Calculations with PBE in VASP 6.6.1 yielded the substitution energy and density of states near the Fermi level of 17 oxygen-doped crystals, which are listed below.

| crystal | crystal structure | defect | substitution energy (eV) | DOS within 0.4 eV of the Fermi level (states/eV per atom) |
|---|---|---|---|---|
| In3AsPN | P3m1 | O-doped, cell of 24 atoms | -3.0 | 0.1 |
| ScTaC2 | R-3m | O-doped, cell of 28 atoms | -4.4 | 0.2 |
| Ge7C | P-43m | O-doped, cell of 32 atoms | -2.3 | 0.2 |
| Hf2CN | P4/mmm | O-doped, cell of 32 atoms | -1.4 | 0.2 |
| Zr4HfC2N3 | Cm | O-doped, cell of 30 atoms | -3.1 | 0.3 |
| Hf3CN2 | P-3m1 | O-doped, cell of 24 atoms | -2.6 | 0.3 |
| TaMoN | P4/nmm | O-doped, cell of 24 atoms | -0.8 | 0.3 |
| TaWMoN3 | P3m1 | O-doped, cell of 24 atoms | -1.3 | 0.3 |
| Ti2CN | I4_1/amd | O-doped, cell of 32 atoms | -1.9 | 0.3 |
| ZrNbN2 | P-6m2 | O-doped, cell of 36 atoms | -1.3 | 0.4 |
| Zr2AlN | P6_3/mmc | O-doped, cell of 32 atoms | -1.2 | 0.4 |
| Hf3Ti2N5 | C2/m | O-doped, cell of 30 atoms | -1.3 | 0.4 |
| HfTiN2 | P4/mmm | O-doped, cell of 32 atoms | -1.3 | 0.4 |
| ZrTiN2 | P4/mmm | O-doped, cell of 32 atoms | -1.6 | 0.4 |
| TaNbN | P31m | O-doped, cell of 27 atoms | -0.4 | 0.4 |
| TaW2Mo2N5 | P3m1 | O-doped, cell of 40 atoms | -0.5 | 0.5 |
| Mo3B | Cmcm | O-doped, cell of 24 atoms | -0.3 | 0.7 |

Crystals with a higher density of states near the Fermi level tend to have a higher substitution energy as well. Not all crystals follow this pattern. The density of states near the Fermi level is higher for O-doped ZrTiN2 (0.4 states/eV per atom) than for O-doped TaMoN (0.3 states/eV per atom), whereas the substitution energy of O-doped ZrTiN2 (-1.6 eV) is lower than that of O-doped TaMoN (-0.8 eV).